Outward shift of the neighbours and density of states near the Fermi level of point defects in crystals that contain arsenic

For 10 point defects in crystals that contain arsenic, the outward shift of the neighbours and density of states near the Fermi level were calculated with LDA using VASP 6.6.1, and the results are collected below.

```
crystal      crystal structure                                                       defect  mean outward shift of neighbours (Å)  DOS within 0.4 eV of the Fermi level (states/eV per atom)
Ga3SbAsP                  P3m1                          Sb-on-As antisite, cell of 24 atoms                                  0.12                                                      0.051
AlInSbAs                  P3m1                          Sb-on-Al antisite, cell of 36 atoms                                  0.23                                                      0.100
In3As2N                   P3m1             N-on-As antisite (site 2 of 2), cell of 24 atoms                                 −0.33                                                      0.150
Ga2InSbAs2                P3m1  Ga-on-As antisite (next to 3 Ga and 1 In), cell of 24 atoms                                 −0.06                                                      0.224
ZrAs2                     Pnma                   As vacancy (7-fold site), cell of 23 atoms                                  0.01                                                      0.316
In2Pt10AsP                Pmmm                           P-on-In antisite, cell of 28 atoms                                 −0.03                                                      0.317
Sc2ZrAs2Se2               Pmmm  Sc-on-Se antisite (next to 2 Sc and 2 Zr), cell of 28 atoms                                  0.10                                                      0.329
In2SbAs3                 P-6m2                          In-on-Sb antisite, cell of 24 atoms                                 −0.03                                                      0.397
AlIn2AsP2                P-3m1                           P-on-As antisite, cell of 24 atoms                                 −0.06                                                      0.408
KFe2As2                 I4/mmm                          As-on-Fe antisite, cell of 25 atoms                                  0.32                                                      0.728
```

Knowing the density of states near the Fermi level of a crystal in this table tells you little about its outward shift of the neighbours. Looking at the outward shift of the neighbours, the N-on-As antisite in In3As2N is at the low end of the table with −0.33 Å and the As-on-Fe antisite in KFe2As2 at the high end with 0.32 Å. On average, the outward shift of the neighbours comes to −0.05 Å for the 6 crystals that contain indium and to 0.14 Å for the remaining ones.